I ran PBE calculations in VASP 6.6.1 for 10 zinc vacancies, and the table gives the resulting outward shift of the neighbours, maximum shift of a host atom and defect formation energy.

| crystal | crystal structure | defect | mean outward shift of neighbours (Å) | max. shift of a host atom (Å) | defect formation energy (eV) |
|---|---|---|---|---|---|
| MnZn | CsCl type | Zn vacancy, cell of 31 atoms | -0.12 | 0.12 | 1.33 |
| ZnSe | zinc blende | Zn vacancy, cell of 31 atoms | -0.10 | 0.10 | 1.84 |
| Zn2SeS | P-4m2 | Zn vacancy, cell of 31 atoms | -0.07 | 0.16 | 3.52 |
| Mg2ZnCu3 | R-3m | Zn vacancy, cell of 23 atoms | -0.07 | 0.07 | 1.22 |
| Zn11Cd | Pmm2 | Zn vacancy (site 4 of 7), cell of 23 atoms | -0.05 | 0.11 | 0.20 |
| ZnNi | P4/mmm | Zn vacancy, +3% biaxial strain in the (001) plane, cell of 31 atoms | -0.03 | 0.04 | 1.92 |
| ZnS | P6_3mc | Zn vacancy (site 1 of 2), cell of 31 atoms | -0.02 | 0.06 | 4.02 |
| Zn6SeS5 | P3m1 | Zn vacancy (site 4 of 6), cell of 35 atoms | -0.01 | 0.09 | 4.06 |
| Zn3Cd2S5 | R3m | Zn vacancy (site 2 of 3), cell of 29 atoms | 0.06 | 0.11 | 4.11 |
| MgZn5O6 | R3 | Zn vacancy (site 3 of 3), cell of 23 atoms | 0.23 | 0.24 | 5.48 |

At the upper end of the outward shift of the neighbours values is the Zn vacancy in MgZn5O6 with 0.23 Å. At the lower end is the Zn vacancy in MnZn with -0.12 Å. As a rule, though not without exceptions, a higher defect formation energy goes together with a larger outward shift of the neighbours in this table. This does not hold for the Zn vacancy in ZnSe and the Zn vacancy in Zn11Cd. Although the defect formation energy of the Zn vacancy in ZnSe is higher (1.84 eV compared with 0.20 eV), its outward shift of the neighbours is smaller (-0.10 Å compared with -0.05 Å). These are neutral defects. Their energies correspond to atoms being exchanged with the pure elements.